## Table: mean nearest-neighbour distance and surface energy for films with (100) faces that contain antimony

Here I collect 10 films with (100) faces that contain antimony together with their mean nearest-neighbour distance and surface energy. All values come from my own PBEsol calculations in VASP 6.6.1.

```
crystal        crystal structure    film  mean nearest-neighbour distance (Å)  surface energy (J/m²)
LiLaSb2(100)              P4/nmm   8.7 Å                               2.8395                  1.075
LaCuSb2(100)              P4/nmm   4.3 Å                               2.7529                  0.893
Ga5Sb4As(100)                I-4  19.0 Å                               2.5807                  0.733
Al4GaSb5(100)               Imm2   6.5 Å                               2.6624                  0.651
Al2GaSb3(100)               Imm2   6.5 Å                               2.6589                  0.631
Ga3SbAs2(100)                 C2  18.5 Å                               2.4776                  0.603
In3SbAsP(100)               Imm2  10.9 Å                               2.6178                  0.520
In3Sb2As(100)              I-4m2   9.1 Å                               2.7251                  0.453
InSb(100)                  I-4m2   8.7 Å                               2.9809                  0.449
AlSb(100)                  I-4m2   5.4 Å                               2.8777                  0.373
```

At one end of the range in mean nearest-neighbour distance stands InSb(100) with 2.9809 Å, at the other Ga3SbAs2(100) with 2.4776 Å. Here mean nearest-neighbour distance and surface energy do not follow each other in any obvious way.